**Calculated band gaps of crystals that contain oxygen**

For 18 crystals that contain oxygen, the band gaps given below were calculated at the TPSS level using Quantum ESPRESSO. All calculations start from geometries previously relaxed with PBE. The mean atomic mass requires no calculation beyond the formula and is given for reference.

```
crystal            structure  band gap (eV)  mean atomic mass (u)
SrTiO3      cubic perovskite            2.0                    37
CrO2                P4_2/mnm            0.0                    28
Sc2Si2O7                C2/m            4.7                    23
YNbO4                  P-4m2            1.8                    41
BaSrZrTiO6                Pm            2.5                    46
TiO2                   Fd-3m            3.5                    27
Ba6HfTiO10             I-42m            3.0                    67
SrTiO3                   R3m            2.3                    37
MnCdO2                    Cm            0.0                    50
BaHfAl2O6                R32            3.3                    47
HfWO4                   Cmmm            0.0                    71
ZrHfTiSiO8             I-4m2            3.9                    39
Na2TaNbO6                 R3            2.9                    42
ZrTi3O8                 C222            2.5                    30
ZrHfO4                  Pmmn            4.4                    56
LiNbO3                  R-3c            2.6                    30
LiTa2AgO6                 R3            2.5                    57
MnCoSO                    Cm            0.0                    40
```

For these crystals, band gap and mean atomic mass vary largely independently of one another.

The calculations say nothing about whether each of these crystals can be produced. A number of them exist on paper only.